Films with (100) faces: maximum atomic spin moment, work function and surface energy

Calculations with PBE in GPAW supply the maximum atomic spin moment, work function and surface energy of the 10 films with (100) faces shown below.

| crystal | crystal structure | film | max. spin moment of an atom (μB) | work function (eV) | surface energy (J/m²) |
|---|---|---|---|---|---|
| FeCl2(100) | rutile | 5.9 Å | 3.40 | 5.585 | 0.00 |
| FeCoPd(100) | I4mm | 5.8 Å | 2.95 | 4.572 | 1.63 |
| Mn2SiGe(100) | P2_1 | 9.3 Å | 2.84 | 4.293 | 1.49 |
| Mn2GaSi(100) | Pmn2_1 | 7.7 Å | 2.84 | 4.514 | 1.26 |
| NbMnGe4(100) | C2/m | 8.4 Å | 2.21 | 4.452 | 0.90 |
| Fe2SiGe(100) | P2_1 | 9.1 Å | 1.99 | 4.404 | 1.54 |
| LiFeAs(100) | P4/nmm | 5.7 Å | 1.77 | 3.999 | 1.10 |
| CoCu(100) | C2/m | 16.5 Å | 1.70 | 4.839 | 1.53 |
| CeCu2SiGe(100) | I4mm | 4.1 Å | 0.74 | 3.857 | 1.40 |
| BaCoNiAs2(100) | I-4m2 | 8.1 Å | 0.26 | 3.548 | 0.66 |

At the upper end of the range in work function stands FeCl2(100), with 5.585 eV. At the lower end stands BaCoNiAs2(100), with 3.548 eV. A tendency is apparent: the work function is mostly larger in those crystals where the maximum atomic spin moment is larger. An exception is found in Mn2SiGe(100) and CoCu(100). The maximum atomic spin moment of Mn2SiGe(100) is larger (2.84 μB against 1.70 μB), but its work function, at 4.293 eV, is smaller than that of CoCu(100), at 4.839 eV.